## Table of maximum zone-centre phonon frequency without LO shift, lattice parameter c, minimum optical phonon frequency and mean nearest-neighbour distance for crystals of space group I-42m

We ran PET-OMat-S+D3(BJ) calculations in UPET for 7 crystals of space group I-42m, and the table gives their maximum zone-centre phonon frequency without LO shift, lattice parameter c, minimum optical phonon frequency and mean nearest-neighbour distance.

| crystal | max. phonon at Γ, no LO shift (cm⁻¹) | c (Å) | min. optical phonon at Γ (cm⁻¹) | mean nearest-neighbour distance (Å) |
|---|---|---|---|---|
| CdCu2SnTe4 | 190.22 | 12.2758 | 32.6 | 2.625 |
| CdCu2SnSe4 | 228.69 | 11.4527 | 37.4 | 2.458 |
| Ga2CdSnAs4 | 239.02 | 11.7916 | 38.3 | 2.521 |
| CdCu2SnS4 | 344.12 | 10.8329 | 51.8 | 2.339 |
| Al4Sb2AsP | 386.99 | 11.7396 | 78.2 | 2.472 |
| LiGa2AgS4 | 430.52 | 11.7171 | 59.3 | 2.333 |
| MgZn3O4 | 539.34 | 9.1653 | 134.3 | 1.979 |

MgZn3O4 tops the table in minimum optical phonon frequency with 134.3 cm⁻¹, while CdCu2SnTe4 comes last with 32.6 cm⁻¹. The minimum optical phonon frequency and the maximum zone-centre phonon frequency without LO shift tend to rise together: a higher minimum optical phonon frequency usually comes with a higher maximum zone-centre phonon frequency without LO shift.

The tendency does not hold for Al4Sb2AsP and LiGa2AgS4. The minimum optical phonon frequency of Al4Sb2AsP is higher, at 78.2 cm⁻¹ against 59.3 cm⁻¹, but its maximum zone-centre phonon frequency without LO shift is lower: 386.99 cm⁻¹ against 430.52 cm⁻¹. Replacing one element by its heavier group neighbours, as in CdCu2SnS4 51.8 cm⁻¹, CdCu2SnSe4 37.4 cm⁻¹, CdCu2SnTe4 32.6 cm⁻¹, decreases the minimum optical phonon frequency each time. Calculations like these leave open whether every crystal can be made, and a few of them exist only on paper.